Using UPET 0.3.1 with PET-OMat-S, the elastic constant C12, density and shear modulus were computed for 13 crystals of space group R-3m. The table below summarises the results.

| crystal | C12 (GPa) | density (g/cm³) | shear modulus (GPa) |
|---|---|---|---|
| KLaCl4 | 20 | 2.9 | 10 |
| GeB4 | 100 | 4.0 | 106 |
| TiAlC2 | 122 | 4.1 | 90 |
| TiPdSi4 | 86 | 4.6 | 51 |
| Li2Al4NiPt | 70 | 5.8 | 63 |
| In2AsP | 38 | 6.2 | 28 |
| ZnPbS2 | 60 | 6.5 | 10 |
| Co3Ge2S2 | 68 | 6.6 | 64 |
| ZrVN2 | 141 | 6.7 | 124 |
| Sc4Ga2PtIr | 85 | 8.1 | 39 |
| Zr2Ru3N5 | 197 | 8.8 | 149 |
| TiTa2Nb2N5 | 179 | 10.3 | 87 |
| Cu2AgPt | 114 | 12.4 | 50 |

The elastic constant C12 and the shear modulus generally rose together: a higher elastic constant C12 mostly went with a higher shear modulus. Compared with Co3Ge2S2, Cu2AgPt had a higher elastic constant C12, 114 GPa against 68 GPa, and yet a lower shear modulus, 50 GPa against 64 GPa, contrary to the tendency. The tendency was likewise broken by TiTa2Nb2N5 relative to GeB4. With 179 GPa, the elastic constant C12 of TiTa2Nb2N5 was higher than the 100 GPa of GeB4, whereas the shear modulus of TiTa2Nb2N5 was lower, at 87 GPa compared with 106 GPa.